Using GPAW at the PBE level, I obtained the outward shift of the neighbours, gap between filled and empty levels and maximum shift of a host atom for 8 point defects in crystals that contain potassium, as tabulated below.

\begin{tabular}{lrrrrr}
\hline
crystal & crystal structure & defect & mean outward shift of neighbours (Å) & gap between filled and empty levels (eV) & max. shift of a host atom (Å) \\
\hline
KAgGeF6 & F-43m & K vacancy, cell of 35 atoms & 0.134 & 0.0 & 0.21 \\
K4Li2AsP & Amm2 & Li vacancy, −3\% biaxial strain in the (001) plane, cell of 31 atoms & 0.195 & 0.0 & 0.24 \\
KBiF6 & Ia-3 & K vacancy, cell of 31 atoms & 0.071 & 0.0 & 0.12 \\
K2NaCl3 & P-3m1 & Cl vacancy (next to 3 K and 3 Na), cell of 23 atoms & 0.029 & 0.0 & 0.06 \\
K2Pt4Se3S3 & Cm & Se vacancy (site 1 of 2), cell of 23 atoms & -0.108 & 0.3 & 0.38 \\
K2CuAs & Cmcm & As-on-Cu antisite, cell of 32 atoms & -0.035 & 0.5 & 0.41 \\
KNa2AuO2 & Pnnm & O vacancy, cell of 23 atoms & -0.042 & 1.5 & 0.36 \\
KNaLi2Se2 & P4mm & K-on-Na antisite, cell of 24 atoms & 0.024 & 2.3 & 0.09 \\
\hline
\end{tabular}

I observe a tendency for the outward shift of the neighbours to decrease as the gap between filled and empty levels increases, with some exceptions. An exception is found for the K-on-Na antisite in KNaLi2Se2 and the Se vacancy in K2Pt4Se3S3: the gap between filled and empty levels of the K-on-Na antisite in KNaLi2Se2 is larger (2.3 eV against 0.3 eV), yet its outward shift of the neighbours is larger (0.024 Å against -0.108 Å).